Below are 9 crystals of space group R-3 that contain oxygen. Their net spin moment per atom and band gap come from calculations with rSCAN in VASP. The structures used here come from an earlier relaxation with PBE. The mean atomic mass follows from the formula alone. It is not a result of the calculations.

```
crystal     mean atomic mass (u)  net moment per atom (μB)  band gap (eV)
La2CrAlO6                     45                      0.30          2.689
La2AlRuO6                     50                      0.10          0.000
La2AlFeO6                     46                      0.50          1.504
Rb2LiOs2O6                    59                      0.10          0.000
TiFeO3                        30                      0.80          0.000
Ba2LaIrO6                     70                      0.20          0.000
TiCoO3                        31                      0.60          0.908
La2ScFeO6                     47                      0.50          1.164
La2AlNiO6                     46                      0.10          0.000
```

- Taking only the 3 crystals that contain iron, the mean net spin moment per atom is 0.60 μB. Taking all the others, it is 0.23 μB.
- There is a trend in the table. Crystals with a higher mean atomic mass tend to have a smaller net spin moment per atom.
- Ba2LaIrO6 does not fit the trend when compared with La2AlRuO6. It has the higher mean atomic mass of the two (70 u and 50 u). However, its net spin moment per atom is larger (0.20 μB and 0.10 μB).